Using PBEsol in VASP, we calculated the formation energy, density and mean nearest-neighbour distance of 13 crystals that contain selenium, and the results are collected in the table below. The figure for mean atomic mass is no product of the calculations: the formula fixes it.

| crystal | structure | formation energy (eV/atom) | density (g/cm³) | mean nearest-neighbour distance (Å) | mean atomic mass (u) |
|---|---|---|---|---|---|
| Ge2Se6C | C222 | 0.34 | 3.96 | 2.176 | 70.12 |
| Zn2SeS | Cm | -0.73 | 4.83 | 2.355 | 60.45 |
| Ge3SnSe3S5 | Cm | -0.24 | 4.76 | 2.465 | 61.15 |
| Au2Se3 | Fdd2 | 0.01 | 9.23 | 2.486 | 126.17 |
| MgCd2SeS2 | I-4m2 | -0.86 | 4.33 | 2.509 | 65.37 |
| InAgSeS | I2_12_12_1 | -0.40 | 5.44 | 2.518 | 83.43 |
| BaCd2SeC | P3m1 | -0.04 | 6.50 | 2.556 | 90.63 |
| Li2In4Bi2Se3S | C2 | -0.49 | 5.59 | 2.581 | 96.67 |
| Zn3Hg3Te5Se | P31m | -0.26 | 6.94 | 2.631 | 126.24 |
| Ge5Se4S | Immm | -0.24 | 5.62 | 2.740 | 71.11 |
| CdPb2SeS2 | P3m1 | -0.52 | 7.57 | 2.854 | 111.65 |
| SnPb2TeSe2 | P-3m1 | -0.44 | 7.74 | 3.051 | 136.44 |
| Pb3TeSe2 | I4/mmm | -0.46 | 8.32 | 3.052 | 151.19 |

Of all the crystals here, Pb3TeSe2 has the largest mean nearest-neighbour distance, at 3.052 Å, and Ge2Se6C the smallest mean nearest-neighbour distance, at 2.176 Å. As a loose trend, the mean atomic mass is higher in those crystals whose mean nearest-neighbour distance is larger. The comparison of Ge5Se4S with Au2Se3 goes against the trend. With 2.740 Å to 2.486 Å, Ge5Se4S has the larger mean nearest-neighbour distance, but with 71.11 u to 126.17 u, its mean atomic mass is the lower of the two. The mean nearest-neighbour distance of Ge3SnSe3S5 (2.465 Å) is close to that of Au2Se3 (2.486 Å), but the mean atomic mass is not: 61.15 u for Ge3SnSe3S5, 126.17 u for Au2Se3.